We computed the minimum direct gaps of 11 crystals of three elements with HSE03 in the unnamed code. The values are listed below. Before these calculations, the structures were relaxed with a different method, rVV10. Unlike the other columns, the mean atomic mass does not come from the calculations but simply from the formula.

```
crystal   structure  mean atomic mass (u)  minimum direct gap (eV)
AlB5P6        P-62m                    22                    1.013
Al2PN         P-6m2                    25                    0.450
WMo3O12          Pm                    41                    3.356
AlB5As6       P-62m                    44                    0.952
WMoO6          Amm2                    47                    1.724
ZnSnO2         P4mm                    54                    2.470
Ge3Sn5O8         Cm                    59                    2.114
PbTiO3         P4mm                    61                    3.714
Mo2Te3Se       P3m1                   109                    0.611
WTeSe         P-3m1                   130                    1.493
Bi2TeSe2       R-3m                   141                    0.870
```

- At the two ends of the range in minimum direct gap are PbTiO3, with 3.714 eV, and Al2PN, with 0.450 eV.
- The minimum direct gap does not follow the mean atomic mass in any obvious way here.
- For the 5 crystals that contain oxygen, the mean minimum direct gap comes to 2.676 eV. The other crystals give a mean of 0.898 eV.